Table of change in volume per atom and substitution energy for point defects in crystals that contain gallium

The table lists change in volume per atom and substitution energy for 9 point defects in crystals that contain gallium, all calculated with PBEsol in Quantum ESPRESSO 7.5.

\begin{tabular}{lrrrr}
\hline
crystal & crystal structure & defect & change in volume (\%) & substitution energy (eV) \\
\hline
GaIn2SbAs2 & P3m1 & Zn-doped, cell of 24 atoms & -1.1 & 0.19 \\
GaIn2P3 & P3m1 & Ge-doped, cell of 24 atoms & -0.8 & 0.93 \\
GaP & zinc blende & Si-doped, cell of 32 atoms & 0.3 & 1.69 \\
AlGa2AsP2 & P3m1 & Mg-doped, cell of 24 atoms & 1.0 & 0.97 \\
Sc2GaN3 & I4/mmm & Cd-doped, cell of 30 atoms & 2.1 & 2.06 \\
MgGa2GeN4 & Pmm2 & Bi-doped, +2\% biaxial strain in the (001) plane, cell of 32 atoms & 2.9 & 3.60 \\
GaIn3N4 & P3m1 & S-doped, cell of 32 atoms & 3.7 & 0.24 \\
Ga3AlN4 & P-43m & Pb-doped, cell of 32 atoms & 4.1 & 5.94 \\
Al2GaF9 & Cmmm & Cl-doped, cell of 24 atoms & 4.5 & 3.76 \\
\hline
\end{tabular}

Looking down the change in volume per atom column, the values run from −1.1 % for Zn-doped GaIn2SbAs2 to 4.5 % for Cl-doped Al2GaF9. On the whole, change in volume per atom and substitution energy rise together. Where the change in volume per atom is larger, the substitution energy is mostly higher too. Not every pair follows the tendency. The change in volume per atom of S-doped GaIn3N4 is larger than that of Si-doped GaP (3.7 % versus 0.3 %), while its substitution energy of 0.24 eV is lower than the 1.69 eV of Si-doped GaP. Averaged over the 3 crystals that contain phosphorus, the change in volume per atom is 0.2 %. The remaining crystals average 2.7 %. For the defect energies, atoms are exchanged with the pure elements and the defects are neutral.